On the c-axis product of resistivity and mean free path and Drude plasma energy of crystals of two elements

For 8 crystals of two elements, the table gives the c-axis product of resistivity and mean free path and Drude plasma energy as calculated with RPBE in SIESTA 5.4.2. The geometries come from an earlier relaxation with PBEsol.

```
crystal,structure,c-axis product of resistivity and mean free path (×10⁻¹⁶ Ω m²),Drude plasma energy (eV)
MoC,WC type,18.4,4.274
InAg2,R-3m,10.2,8.748
WC,WC type,28.7,3.197
AuPt,P4/mmm,9.6,6.962
Li3Ga2,R-3m,18.1,5.746
Ag2Bi,R-3m,14.1,7.386
Li3In2,R-3m,21.2,5.506
Li3Zn2,R-3m,16.3,6.566
```

Of the crystals in the table, WC has the largest c-axis product of resistivity and mean free path, 28.7 ×10⁻¹⁶ Ω m², and AuPt the smallest c-axis product of resistivity and mean free path, 9.6 ×10⁻¹⁶ Ω m². Crystals with a larger c-axis product of resistivity and mean free path tend to have a lower Drude plasma energy, though not without exception. InAg2 and AuPt depart from this pattern. The c-axis product of resistivity and mean free path is larger for InAg2 (10.2 ×10⁻¹⁶ Ω m²) than for AuPt (9.6 ×10⁻¹⁶ Ω m²), yet the Drude plasma energy of InAg2, at 8.748 eV, is higher than the 6.962 eV found for AuPt.